### Density and mean nearest-neighbour distance for a set of crystals that contain lead: calculated values

Calculations with SevenNet-0 in SevenNet were carried out for 12 crystals that contain lead. The table gives the resulting density and mean nearest-neighbour distance. The mean atomic mass is obtained from the composition and does not depend on the calculations.

| crystal | structure | density (g/cm³) | mean nearest-neighbour distance (Å) | mean atomic mass (u) |
|---|---|---|---|---|
| CaPbS2 | R-3m | 5.1 | 2.908 | 78 |
| CsPbF3 | cubic perovskite | 5.6 | 2.653 | 79 |
| Ba6Sr6Pb4SO3 | Fmm2 | 5.7 | 2.874 | 113 |
| Sr3PbO4 | Pm-3m | 6.2 | 2.613 | 67 |
| Ba2ZrPbO6 | I4/m | 7.0 | 2.275 | 67 |
| TiSnPbC | P3m1 | 7.5 | 2.437 | 96 |
| Pb3Te2Se | I4/mmm | 7.8 | 3.144 | 159 |
| Pb2TeO5 | C2/c | 8.3 | 2.071 | 78 |
| BaHfSnPbO6 | I-4 | 8.5 | 2.227 | 74 |
| ZrHfPb2O6 | Pmm2 | 8.7 | 2.148 | 78 |
| HfTiPb2O6 | I4mm | 8.9 | 2.067 | 74 |
| TaFePb2O6 | Fm-3m | 9.4 | 2.176 | 75 |

As a rule, the crystals whose density is higher are those whose mean nearest-neighbour distance is smaller. The tendency is not without exceptions. Not every pair follows the trend, however. Pb3Te2Se has a higher density than CsPbF3, with 7.8 g/cm³ compared with 5.6 g/cm³, but its mean nearest-neighbour distance of 3.144 Å is larger than the 2.653 Å of CsPbF3. The comparison of TaFePb2O6 with Pb2TeO5 gives a further counterexample. Here TaFePb2O6 has the higher density (9.4 g/cm³ versus 8.3 g/cm³), and its mean nearest-neighbour distance, at 2.176 Å, is nevertheless larger than the value of 2.071 Å for Pb2TeO5.